This table lists the ionisation energy and band gap of 7 films that contain lithium, calculated with PBEsol+D3(BJ) in GPAW. For the structures, we relied on a prior relaxation with PBE.

```
crystal         crystal structure                    film  ionisation energy (eV)  band gap (eV)
Li2AlGaO4(010)               C2/m                   7.2 Å                     5.9           2.55
LiCuCl2(11-20)               P3m1                   5.8 Å                     4.7           2.30
LiInSe2(010)               Pna2_1                  17.1 Å                     6.0           1.65
Li3Bi(0001)                     –  8 Å, Li at the surface                     3.1           0.95
LiBC5(010)                   Amm2                   7.6 Å                     5.1           0.62
LiCdAs(110)          half-Heusler                   6.7 Å                     4.4           0.50
NaLi2Bi(0001)                   –  8 Å, Na at the surface                     2.0           0.16
```

At 6.0 eV, the ionisation energy of LiInSe2(010) is the highest ionisation energy here. The lowest ionisation energy is that of NaLi2Bi(0001), at 2.0 eV. Crystals with a larger band gap tend to have a higher ionisation energy as well. Li2AlGaO4(010) and LiInSe2(010) go against the trend. With 2.55 eV against 1.65 eV, Li2AlGaO4(010) has the larger band gap, yet its ionisation energy of 5.9 eV is lower than the 6.0 eV of LiInSe2(010).